## Calculated band gap and effective electron mass of crystals that contain potassium

Below you will find 7 crystals that contain potassium. Their band gap and effective electron mass were computed with r2SCAN in Quantum ESPRESSO 7.5. Before running these calculations, we relaxed all structures with LDA. The mean atomic mass in the table is not a calculated result. It follows directly from the formula.

```
crystal	structure	band gap (eV)	electron mass (mₑ)	mean atomic mass (u)
KNaH4N2	Pm	2.603	0.43	12
KLi2BN2	I4/mmm	4.115	0.49	15
KHF2	I4/mcm	8.367	0.57	20
K4IBrCl2	P2/m	4.814	0.39	54
KLaTi2O6	P4/mmm	2.458	0.61	37
RbKH4N2	Pm	2.780	0.41	20
K3ICl2	P-6m2	4.076	0.43	53
```

The largest band gap in the table belongs to KHF2 (8.367 eV). The smallest band gap belongs to KLaTi2O6 (2.458 eV). Sorting by mean atomic mass does not bring any clear order into band gap for this set. The mean band gap is 3.166 eV for the 3 crystals that contain nitrogen and 4.929 eV for all others.